For 10 crystals of space group Cmcm, quasiparticle mass enhancement, maximum instantaneous d-shell moment and maximum lasting d-shell moment were calculated with PBEsol+DMFT, using w2dynamics 1.1.5 on the bands of Quantum ESPRESSO 7.5. Atomic positions and cells were first relaxed with r2SCAN. The calculations assume a paramagnet at 600 K. Mean atomic masses come from the formulas, not from the calculations.

```
crystal,mass enhancement,max. instantaneous moment of a d shell (μB),mean atomic mass (u),max. lasting moment of a d shell (μB)
HfTi2AlN,1.14,1.6,63.0,0.12
Al2Ru,1.12,1.4,51.7,0.09
NiB,1.16,1.1,34.8,0.03
CrB,1.26,1.9,31.4,0.22
W3Mo,1.02,1.7,161.9,0.04
NbSi,1.09,1.7,60.5,0.09
TiAl2,1.17,1.7,33.9,0.23
Nb3Mo,1.11,1.8,93.7,0.13
Ni2W,1.19,1.0,100.4,0.03
Ta3Ru,1.02,1.5,161.0,0.05
```

The quasiparticle mass enhancement and the mean atomic mass tend to move in opposite directions: a larger quasiparticle mass enhancement mostly comes with a lower mean atomic mass. An exception: Ni2W has a larger quasiparticle mass enhancement than Al2Ru (1.19 against 1.12), while its mean atomic mass is higher (100.4 u against 51.7 u).